Results for crystals of two elements: band gap, density and mean nearest-neighbour distance

For 13 crystals of two elements, we calculated the band gap, density and mean nearest-neighbour distance with PBEsol+D3, using GPAW. The results are collected in the table below. Unlike the calculated values, the mean atomic mass comes from the formula rather than from the calculations.

| crystal | structure | band gap (eV) | mean atomic mass (u) | density (g/cm³) | mean nearest-neighbour distance (Å) |
|---|---|---|---|---|---|
| BeSe | wurtzite | 3.0 | 44 | 4.383 | 2.2099 |
| ZnS | wurtzite | 2.3 | 49 | 4.327 | 2.2978 |
| BaAl4 | I4/mmm | 0.0 | 49 | 3.611 | 2.8214 |
| GaS | rock salt | 0.0 | 51 | 4.945 | 2.5758 |
| GaS | R-3m | 1.4 | 51 | 4.018 | 2.3400 |
| GaS | NiAs type | 0.0 | 51 | 4.905 | 2.5893 |
| In2O3 | R-3c | 1.2 | 56 | 7.334 | 2.1204 |
| SiSe2 | Pa-3 | 0.0 | 62 | 5.474 | 2.4935 |
| La2O3 | P-3m1 | 3.8 | 65 | 6.865 | 2.4121 |
| ZnSe | wurtzite | 1.4 | 72 | 5.524 | 2.4141 |
| BaS | rock salt | 1.9 | 85 | 4.473 | 3.1561 |
| ZnTe | wurtzite | 1.5 | 96 | 5.936 | 2.5965 |
| InTe | C2/m | 0.0 | 121 | 6.860 | 2.8325 |

- Looking at the density, the largest value belongs to In2O3 (7.334 g/cm³) and the smallest to BaAl4 (3.611 g/cm³).
- As a rule, though not a strict one, the mean atomic mass increases along with the density.
- In2O3 and BaS run against this pattern. In2O3 has the higher density (7.334 g/cm³ vs. 4.473 g/cm³), and still its mean atomic mass, 56 u, is lower than the 85 u found for BaS.
- BaS has heavier atoms than In2O3, yet it is less dense. The reason is the volume per atom, which is 31.44 Å³ for BaS and 12.57 Å³ for In2O3.
- Down the group, the density increases without interruption: ZnS 4.327 g/cm³, ZnSe 5.524 g/cm³, ZnTe 5.936 g/cm³.
- For La2O3 and InTe the density is nearly the same, 6.865 g/cm³ and 6.860 g/cm³, whereas the mean atomic mass differs clearly: 65 u for La2O3 and 121 u for InTe.